Band gap and lattice parameter a for a set of crystals of space group P-62c that contain oxygen

The values below are calculated, not measured. They give the band gap and lattice parameter a of 7 crystals of space group P-62c that contain oxygen, from r2SCAN runs in the unnamed code.

```
crystal    band gap (eV)  a (Å)
BaInBO3F2          4.409  5.021
CaBe3O4            4.445  4.543
SrBe3O4            4.651  4.587
BaBe3O4            4.796  4.650
BaScBO3F2          5.607  4.985
BaGaBO3F2          6.017  4.894
BaAlBO3F2          7.205  4.887
```

No clear pattern connects the band gap with the lattice parameter a in this table. Of all crystals here, BaInBO3F2 has the largest lattice parameter a. Its value is 5.021 Å. The smallest lattice parameter a belongs to CaBe3O4, with 4.543 Å. In the series CaBe3O4 4.543 Å, SrBe3O4 4.587 Å, BaBe3O4 4.650 Å, one element moves down its group. The lattice parameter a rises at each step. The lattice parameter a averages 4.947 Å over the 4 crystals that contain boron. Over the other crystals it averages 4.593 Å.